### Calculated mean nearest-neighbour distance and density of states near the Fermi level of crystals of space group P2_13

For 8 crystals of space group P2_13, the table gives the mean nearest-neighbour distance and density of states near the Fermi level as we calculate them with LDA, using GPAW 26.7.0. Unlike the other columns, the mean atomic mass follows directly from the formula.

```
crystal  mean nearest-neighbour distance (Å)  mean atomic mass (u)  DOS within 0.2 eV of the Fermi level (states/eV per atom)
AlPt                                    2.58                   111                                                        0.2
PtGe                                    2.54                   134                                                        0.3
NiSi                                    2.33                    43                                                        0.3
PdSi                                    2.53                    67                                                        0.3
ReSi                                    2.38                   107                                                        0.6
AlRu                                    2.43                    64                                                        0.7
AlCo                                    2.34                    43                                                        0.7
MnSi                                    2.24                    42                                                        0.9
```

The mean nearest-neighbour distance ranges from 2.24 Å for MnSi to 2.58 Å for AlPt. Crystals with a higher mean atomic mass mostly have a larger mean nearest-neighbour distance as well. The tendency does not hold for PtGe and AlPt. Although PtGe has the higher mean atomic mass of the two, 134 u against 111 u, its mean nearest-neighbour distance of 2.54 Å is smaller than the 2.58 Å of AlPt.